Here 9 crystals of space group Cmcm appear with their Poisson's ratio and minimum direct gap, each computed with PBEsol using the unnamed code.

| crystal | Poisson's ratio | minimum direct gap (eV) |
|---|---|---|
| NaMgF3 | 0.2803 | 6.7 |
| Al2SiO5 | 0.2675 | 5.6 |
| SrBiBrO2 | 0.2812 | 3.4 |
| Ba2SrO3 | 0.3118 | 2.6 |
| BaMgSO | 0.2539 | 2.5 |
| CsAg2I3 | 0.2965 | 2.2 |
| RbAg2I3 | 0.2992 | 2.1 |
| KAg2I3 | 0.3102 | 2.0 |
| Cs2PbO3 | 0.3870 | 1.6 |

The Poisson's ratio ranges from 0.2539 for BaMgSO to 0.3870 for Cs2PbO3. The Poisson's ratio and the minimum direct gap largely move in opposite directions.

NaMgF3 and BaMgSO go against this tendency: NaMgF3 has the higher Poisson's ratio (0.2803 against 0.2539), yet its minimum direct gap is larger (6.7 eV against 2.5 eV). KAg2I3 0.3102, RbAg2I3 0.2992, CsAg2I3 0.2965: each step moves one element down its group, and each step lowers the Poisson's ratio.